# Minimum direct gap and effective hole mass of crystals that contain selenium

Calculations with LAK, run in VASP 6.6.1, supplied the minimum direct gap and effective hole mass of the 12 crystals that contain selenium collected in the table below. These calculations started from structures already relaxed with PBE+D3(BJ). One column stands apart: the mean atomic mass is read off the formula, not obtained from the calculations.

```
crystal     structure  minimum direct gap (eV)  hole mass (mₑ)  mean atomic mass (u)
WSe2         P6_3/mmc                    1.754             0.7                 113.9
Hf4Se7S            Cm                    0.889             0.3                 108.2
W3MoSe8         P-6m2                    1.421             0.8                 106.6
InSbTeSe2         R3m                    1.187             0.5                 104.4
MoTeSe         P6_3mc                    1.445             1.0                 100.8
GaIn3TeSe3         Cm                    0.999             0.2                  97.3
PtSnSe2S2       P-3m1                    1.419             0.8                  89.3
PtSnSe2S2          Pm                    0.979             0.4                  89.3
WMoSe2S2        P-6m2                    1.295             0.7                  83.6
Ga4TeSeS2        P3m1                    1.040             0.3                  68.7
P2Se3          P2_1/c                    2.111             0.8                  59.8
Sc2SeS2         P-3m1                    1.894             1.2                  46.6
```

At one end of the range stands Sc2SeS2, whose effective hole mass of 1.2 mₑ is the largest here. At the other end is GaIn3TeSe3, with 0.2 mₑ. Broadly speaking, a larger minimum direct gap goes hand in hand with a larger effective hole mass in this table. The trend does not always hold. WSe2 has a larger minimum direct gap than PtSnSe2S2 (P-3m1) (1.754 eV against 1.419 eV), yet its effective hole mass is smaller: 0.7 mₑ compared with 0.8 mₑ.